**Calculated electron affinity and ionisation energy of films with (001) faces that contain tin**

For 6 films with (001) faces that contain tin, the electron affinity and ionisation energy were calculated in CP2K 2026.2 at the LDA level and are listed below.

| crystal | crystal structure | film | electron affinity (eV) | ionisation energy (eV) |
|---|---|---|---|---|
| Ge2Sn(001) | C2/m | 5.4 Å, H-capped | 3.5 | 4.7 |
| Sn2PbSe3(001) | – | 9 Å, Sn at the surface | 4.3 | 4.6 |
| SnSO(001) | P2_13 | 11.5 Å | 5.5 | 6.4 |
| GeSn(001) | Pmma | 6.2 Å, H-capped | 4.1 | 5.0 |
| SnO2(001) | Fd-3m | 9.0 Å | 5.6 | 6.7 |
| SnPb2S3(001) | Immm | 12.4 Å | 3.7 | 4.2 |

Crystals with a higher ionisation energy mostly have a larger electron affinity as well, though not in every case. Compare Ge2Sn(001) with Sn2PbSe3(001). The ionisation energy of Ge2Sn(001) is higher (4.7 eV against 4.6 eV), yet its electron affinity (3.5 eV) is smaller than that of Sn2PbSe3(001) (4.3 eV).